## Calculated Poisson's ratio and longitudinal speed of sound of crystals that contain magnesium

We begin with a table of 15 crystals that contain magnesium. It shows the Poisson's ratio and longitudinal speed of sound of each crystal, calculated in SIESTA with PBEsol+D3.

```
crystal,Poisson's ratio,longitudinal speed of sound (km/s)
MgBe2N2 (P-3m1),0.14,12.12
MgBe2P2 (P-3m1),0.24,8.62
MgO (zinc blende),0.35,7.87
Mg4SeO3 (Pm-3m),0.20,7.69
MgGeN2 (P3m1),0.29,7.15
MgCdGe2P4 (I-4),0.31,5.55
MgBe2As2 (P-3m1),0.25,5.47
Mg4TeS3 (P3m1),0.38,5.18
SrMgSe2 (R-3m),0.25,4.68
Mg4TeSe3 (P-43m),0.37,4.43
Mg2TeSe (Pmn2_1),0.37,4.10
MgCdSe2 (R3m),0.38,3.96
MgGaInSe4 (R3m),0.40,3.61
Mg2HgTe2Se (I-4m2),0.39,3.30
MgHgTeSe (Pmm2),0.39,3.24
```

The table suggests an inverse connection between Poisson's ratio and longitudinal speed of sound. Crystals with a higher Poisson's ratio usually show a lower longitudinal speed of sound. The tendency does not hold for every pair. Compare MgO and MgBe2As2: MgO has the higher Poisson's ratio (0.35 against 0.25), while its longitudinal speed of sound is higher (7.87 km/s against 5.47 km/s). A further exception concerns MgCdGe2P4 and SrMgSe2: MgCdGe2P4 has the higher Poisson's ratio (0.31 against 0.25), yet its longitudinal speed of sound is higher than that of SrMgSe2 (5.55 km/s against 4.68 km/s). Averaged over the 3 crystals that contain beryllium, the longitudinal speed of sound comes to 8.74 km/s, compared with 5.06 km/s for the others.